**Computed shear modulus and mean nearest-neighbour distance for crystals that contain aluminium**

The table lists shear modulus and mean nearest-neighbour distance for 20 crystals that contain aluminium. We compute all values with MACE-MPA-0+D3(BJ) in MACE 0.3.16. The calculations say nothing about whether all these crystals can be made. Some exist only on paper.

<table>
<tr><th>crystal</th><th>structure</th><th>shear modulus (GPa)</th><th>mean nearest-neighbour distance (Å)</th></tr>
<tr><td>Al3In2As4P</td><td>Imm2</td><td>29.80</td><td>2.4720</td></tr>
<tr><td>AlGa2SbAs2</td><td>Imm2</td><td>29.23</td><td>2.4948</td></tr>
<tr><td>Al3Ga2Sb2As3</td><td>Cm</td><td>29.56</td><td>2.4920</td></tr>
<tr><td>YAl2Cu3O6</td><td>C2/m</td><td>61.89</td><td>1.8939</td></tr>
<tr><td>Al5In3O12</td><td>P1</td><td>104.27</td><td>1.9227</td></tr>
<tr><td>ScAlN2</td><td>Pmn2_1</td><td>71.53</td><td>1.9419</td></tr>
<tr><td>Al3InB2As4P2</td><td>C2</td><td>35.06</td><td>2.2700</td></tr>
<tr><td>YAlO3</td><td>cubic perovskite</td><td>137.81</td><td>1.9952</td></tr>
<tr><td>AlGa5As6</td><td>Cm</td><td>36.70</td><td>2.4535</td></tr>
<tr><td>K2LaAlTe4</td><td>C2/m</td><td>16.64</td><td>3.0614</td></tr>
<tr><td>Y2AlGa2InN6</td><td>P1</td><td>52.16</td><td>1.9904</td></tr>
<tr><td>LuAl2GaO6</td><td>R3</td><td>95.38</td><td>1.9178</td></tr>
<tr><td>Al3GaO6</td><td>R-3</td><td>110.23</td><td>1.8698</td></tr>
<tr><td>ZrZnAl2N4</td><td>Pm</td><td>70.55</td><td>1.9255</td></tr>
<tr><td>Al5Ga2InTe3Se5</td><td>Pm</td><td>16.27</td><td>2.5055</td></tr>
<tr><td>LaAlSi2O7</td><td>C2</td><td>71.53</td><td>1.7159</td></tr>
<tr><td>NaAl2AgSe4</td><td>I-4</td><td>8.41</td><td>2.4738</td></tr>
<tr><td>Al2AsCNO</td><td>R-3m</td><td>69.15</td><td>1.9645</td></tr>
<tr><td>AlFeBi2O6</td><td>R3</td><td>55.26</td><td>2.0210</td></tr>
<tr><td>AlHO2</td><td>Pnma</td><td>113.81</td><td>1.3737</td></tr>
</table>

The shear modulus spans from 8.41 GPa for NaAl2AgSe4 to 137.81 GPa for YAlO3. The table shows the mean nearest-neighbour distance mostly running against the shear modulus: higher shear modulus, smaller mean nearest-neighbour distance. Compare YAlO3 with YAl2Cu3O6: the shear modulus of YAlO3 is higher (137.81 GPa against 61.89 GPa), and still its mean nearest-neighbour distance is larger, at 1.9952 Å against 1.8939 Å. For the 9 entries that contain oxygen, the mean shear modulus comes to 91.04 GPa. The other entries give 35.99 GPa.